Using VASP 6.6.1 at the r2SCAN+rVV10 level, we obtained the distance to the site's neighbours and change in volume per atom of 6 bismuth-doped crystals, as listed below.

<table>
<tr><th>crystal</th><th>crystal structure</th><th>defect</th><th>mean distance to neighbours (Å)</th><th>change in volume (%)</th></tr>
<tr><td>SnSb2Te2Se2</td><td>R3m</td><td>Bi-doped, cell of 28 atoms</td><td>2.989</td><td>−0.189</td></tr>
<tr><td>TiSn2S6</td><td>C2/m</td><td>Bi-doped, cell of 27 atoms</td><td>2.687</td><td>1.117</td></tr>
<tr><td>VS2</td><td>P6_3mc</td><td>Bi-doped, cell of 24 atoms</td><td>2.591</td><td>10.047</td></tr>
<tr><td>NbW3Se8</td><td>Pmm2</td><td>Bi-doped, cell of 24 atoms</td><td>2.764</td><td>5.015</td></tr>
<tr><td>GeSb4Te7</td><td>P-3m1</td><td>Bi-doped, cell of 48 atoms</td><td>3.135</td><td>0.341</td></tr>
<tr><td>RuSb2</td><td>Pnnm</td><td>Bi-doped, cell of 24 atoms</td><td>2.921</td><td>0.709</td></tr>
</table>

- The distance to the site's neighbours ranges from 2.591 Å for Bi-doped VS2 to 3.135 Å for Bi-doped GeSb4Te7.
- With few exceptions, the change in volume per atom is smaller where the distance to the site's neighbours is larger.
- For Bi-doped NbW3Se8 and Bi-doped TiSn2S6, the trend does not hold: the distance to the site's neighbours is 2.764 Å for Bi-doped NbW3Se8 and 2.687 Å for Bi-doped TiSn2S6, whereas the change in volume per atom is 5.015 % and 1.117 %, respectively, so the change in volume per atom of Bi-doped NbW3Se8 is larger.
- For the 3 entries that contain antimony, the mean distance to the site's neighbours is 3.015 Å, against 2.681 Å for the others.